**Calculated mean nearest-neighbour distance and Young's modulus for crystals that contain nickel**

Let's start with the table. It holds the mean nearest-neighbour distance and Young's modulus of 14 crystals that contain nickel, all computed with PET-OMat-S in UPET.

| crystal | structure | mean nearest-neighbour distance (Å) | Young's modulus (GPa) |
|---|---|---|---|
| BaAl9FeNi | P-6m2 | 2.53 | 138.8 |
| K4NiPdAs4 | C2/m | 2.79 | 27.5 |
| Ni2Cu3 | C2/m | 2.50 | 181.2 |
| AlNiCu2 | F-43m | 2.49 | 94.6 |
| Ni2SiGe | P2_1 | 2.37 | 91.6 |
| NiCu2Ru | P4/mmm | 2.54 | 142.9 |
| ZnNiSn8 | C222 | 2.76 | 42.0 |
| Fe3CoNi2 | Pmmm | 2.51 | 166.2 |
| FeNi9 | P-6m2 | 2.48 | 204.9 |
| MnNiPd2O4 | C2/m | 1.97 | 181.7 |
| Co4NiCu5 | Cm | 2.46 | 162.5 |
| Ta8NiPt3 | P422 | 2.64 | 242.5 |
| Fe3Ni2Pt | P3m1 | 2.46 | 120.3 |
| Al2FeNi5 | I4/mmm | 2.51 | 195.5 |

Knowing the mean nearest-neighbour distance of a crystal here doesn't let you guess its Young's modulus. There is no clear pattern between them. If you scan the Young's modulus column, the top value belongs to Ta8NiPt3 with 242.5 GPa and the bottom value to K4NiPdAs4 with 27.5 GPa. For AlNiCu2 and FeNi9 the mean nearest-neighbour distance is almost equal, 2.49 Å versus 2.48 Å. The Young's modulus is not: 94.6 GPa versus 204.9 GPa.